### Calculated band gaps of crystals of space group P3m1 that contain selenium

Using SIESTA at the LDA level, we obtain the band gaps of 8 crystals of space group P3m1 that contain selenium, listed in the table. The crystal structures stem from an earlier relaxation with r2SCAN+D3(BJ). Unlike the other columns, the mean atomic mass results from the formula alone.

```
crystal     band gap (eV)  mean atomic mass (u)
Hf3TeSe5            0.000                 117.5
Nb2W2Se7S           0.000                  94.9
Ta2ReSe4S2          0.000                 103.1
TaWSe2S2            0.000                  97.8
In4Se3S             0.284                  91.0
W2Mo2Se7S           0.781                  95.4
Ga4Se3S             0.873                  68.5
Al4Se3S             1.156                  47.1
```

Crystals with a higher mean atomic mass mostly have a smaller band gap. A case that does not fit is the comparison of W2Mo2Se7S (mean atomic mass 95.4 u, band gap 0.781 eV) with Nb2W2Se7S (mean atomic mass 94.9 u, band gap 0.000 eV), where the higher mean atomic mass is accompanied by a larger band gap. The mean atomic mass barely separates Nb2W2Se7S (94.9 u) from W2Mo2Se7S (95.4 u), while the band gap does: 0.000 eV against 0.781 eV. Going down the group in the series Al4Se3S 1.156 eV, Ga4Se3S 0.873 eV, In4Se3S 0.284 eV, we see the band gap decrease step by step.

We expect the band gaps calculated with LDA to be smaller than measured values in most cases.